GPAW calculations with PBE give the distance to the site's neighbours and change in volume per atom of the 9 iron-doped crystals that contain arsenic listed here.

```json
[
  {"crystal": "AlGa2SbAs2", "crystal structure": "P3m1", "defect": "Fe-doped, cell of 24 atoms", "mean distance to neighbours (Å)": 2.492, "change in volume (%)": -1.54},
  {"crystal": "In2BAs2P", "crystal structure": "I-4m2", "defect": "Fe-doped, cell of 30 atoms", "mean distance to neighbours (Å)": 2.482, "change in volume (%)": 1.65},
  {"crystal": "Ga3AsP2", "crystal structure": "P3m1", "defect": "Fe-doped, cell of 24 atoms", "mean distance to neighbours (Å)": 2.266, "change in volume (%)": -1.67},
  {"crystal": "Ga3InAs4", "crystal structure": "R3m", "defect": "Fe-doped, cell of 32 atoms", "mean distance to neighbours (Å)": 2.433, "change in volume (%)": -0.65},
  {"crystal": "GaAs", "crystal structure": "zinc blende", "defect": "Fe-doped, cell of 54 atoms", "mean distance to neighbours (Å)": 2.420, "change in volume (%)": -0.31},
  {"crystal": "AlGa2As3", "crystal structure": "P3m1", "defect": "Fe-doped, cell of 36 atoms", "mean distance to neighbours (Å)": 2.411, "change in volume (%)": -0.46},
  {"crystal": "AlGa3InAs5", "crystal structure": "R3m", "defect": "Fe-doped, cell of 30 atoms", "mean distance to neighbours (Å)": 2.425, "change in volume (%)": -0.66},
  {"crystal": "Al3In3As5P", "crystal structure": "P3m1", "defect": "Fe-doped, cell of 36 atoms", "mean distance to neighbours (Å)": 2.458, "change in volume (%)": -0.35},
  {"crystal": "AlGa5As6", "crystal structure": "C222", "defect": "Fe-doped, cell of 24 atoms", "mean distance to neighbours (Å)": 2.427, "change in volume (%)": -0.62}
]
```

No clear trend links the distance to the site's neighbours to the change in volume per atom for these crystals. The change in volume per atom is largest for Fe-doped In2BAs2P, at 1.65 %, and smallest for Fe-doped Ga3AsP2, at -1.67 %. Averaged over the 4 crystals that contain indium, the change in volume per atom is 0.00 %. The remaining crystals average -0.92 %.